The calculations used PBE as implemented in Quantum ESPRESSO 7.5. They were carried out for 17 films that contain rhodium. The table gives the resulting surface energy, density of states near the Fermi level and mean nearest-neighbour distance.

| crystal | crystal structure | film | surface energy (J/m²) | DOS within 0.2 eV of the Fermi level (states/eV per atom) | mean nearest-neighbour distance (Å) |
|---|---|---|---|---|---|
| CuRh2(101) | I4/mcm | 5.5 Å | 1.6 | 1.794 | 2.4718 |
| LaRhGe3(100) | I4mm | 4.5 Å | 1.0 | 0.763 | 2.6303 |
| Rh4Ru3(100) | C2/m | 13.4 Å | 2.6 | 1.342 | 2.6272 |
| PtRh(11-20) | R-3m | 9.7 Å | 2.1 | 1.910 | 2.6731 |
| PtRhPb4(110) | Cmme | 5.1 Å | 0.5 | 0.690 | 2.7468 |
| LaRh2As2(100) | P4/nmm | 6.5 Å | 1.0 | 0.702 | 2.5892 |
| RhRu3(001) | Cmcm | 4.3 Å | 2.4 | 1.502 | 2.5321 |
| Al2RhRu(110) | P4/mmm | 10.6 Å | 2.1 | 0.678 | 2.5621 |
| RhRu(11-20) | R-3m | 4.0 Å | 2.6 | 1.607 | 2.5230 |
| RhBi(10-10) | NiAs type | 14.5 Å | 0.7 | 0.654 | 2.7487 |
| HfRh3(111) | Cu3Au type | 4.5 Å | 2.1 | 1.223 | 2.6553 |
| MgRh(110) | CsCl type | 4.4 Å | 1.5 | 1.595 | 2.6567 |
| HfGaRh(10-10) | P-62m | 6.3 Å | 2.0 | 1.080 | 2.6246 |
| CuRh(11-20) | WC type | 4.0 Å | 1.9 | 1.368 | 2.4855 |
| BaAgRhAs2(100) | I-4m2 | 4.4 Å | 0.5 | 0.482 | 2.5892 |
| CdRh2Pb3(110) | Fmm2 | 7.5 Å | 0.7 | 0.682 | 2.7753 |
| RhSe2(001) | Pa-3 | 12.2 Å | 0.4 | 0.423 | 2.4846 |

The density of states near the Fermi level and the surface energy tend to rise together. This holds for most, though not necessarily all, entries. CuRh2(101) and Rh4Ru3(100) go against this tendency. CuRh2(101) has the higher density of states near the Fermi level, 1.794 states/eV per atom against 1.342 states/eV per atom. Yet its surface energy is lower, 1.6 J/m² against 2.6 J/m².